Films with (0001) faces: work function and density of states near the Fermi level

Listed here are 11 films with (0001) faces together with their work function and density of states near the Fermi level, each obtained from a vdW-DF-C09 calculation in SIESTA 5.4.2. The calculations start from structures that had been relaxed beforehand with PBE.

| crystal | crystal structure | film | work function (eV) | DOS within 0.2 eV of the Fermi level (states/eV per atom) |
|---|---|---|---|---|
| Co2Ru(0001) | CdI2 type | 12.5 Å | 4.9 | 1.638 |
| Ir(0001) | hcp | 15.6 Å | 5.3 | 1.282 |
| Co5Ni2(0001) | – | 14 Å, Ni at the surface | 4.8 | 1.111 |
| Fe2Co5(0001) | – | 14 Å, Fe at the surface | 4.9 | 1.107 |
| Co(0001) | – | 14 Å, Co at the surface | 4.9 | 0.912 |
| TiAg2(0001) | – | 14 Å, Ti at the surface | 3.9 | 0.900 |
| Co5Ag2(0001) | – | 14 Å, Ag at the surface | 4.9 | 0.768 |
| InAg2(0001) | – | 14 Å, In at the surface | 3.8 | 0.322 |
| CuAg2(0001) | – | 14 Å, Cu at the surface | 4.3 | 0.307 |
| Ag(0001) | – | 14 Å, Ag at the surface | 4.6 | 0.297 |
| Al3Ni2(0001) | P-3m1 | 9.8 Å | 4.0 | 0.243 |

At 5.3 eV, the work function of Ir(0001) is the largest listed here. The smallest value, 3.8 eV, is that of InAg2(0001). Crystals with a larger work function mostly also have a higher density of states near the Fermi level. Not every pair follows the pattern. For Ag(0001) and TiAg2(0001), the work functions are 4.6 eV and 3.9 eV, so Ag(0001) has the larger work function, yet the densities of states near the Fermi level are 0.297 states/eV per atom and 0.900 states/eV per atom, and the density of states near the Fermi level of Ag(0001) is the lower one. A further case of this kind is Co5Ag2(0001) compared with Co5Ni2(0001). Although Co5Ag2(0001) has the larger work function of the two, at 4.9 eV against 4.8 eV, its density of states near the Fermi level is lower, at 0.768 states/eV per atom against 1.111 states/eV per atom. For the 5 crystals in the table that contain cobalt, the mean work function comes to 4.9 eV. The remaining crystals have a mean of 4.3 eV.